We calculate the elastic constant C11 and mean nearest-neighbour distance of 6 crystals of three elements with CHGNet 0.3.0, running the chgnet package, and collect the results in this table.

| crystal | structure | C11 (GPa) | mean nearest-neighbour distance (Å) |
|---|---|---|---|
| Sn3Te2Se | P-3m1 | 26 | 3.113 |
| Ga4SbAs3 | P-43m | 37 | 2.532 |
| Mn3Co2O5 | R-3m | 165 | 2.194 |
| HfGeO4 | I-4m2 | 255 | 1.949 |
| ZnAl2O4 | spinel | 240 | 1.939 |
| TaSbO5 | I4mm | 238 | 1.917 |

Crystals with a larger mean nearest-neighbour distance mostly have a lower elastic constant C11. Compare HfGeO4 with TaSbO5: HfGeO4 has a larger mean nearest-neighbour distance (1.949 Å against 1.917 Å), and still its elastic constant C11 is higher (255 GPa against 238 GPa). The table's largest mean nearest-neighbour distance belongs to Sn3Te2Se (3.113 Å), its smallest to TaSbO5 (1.917 Å).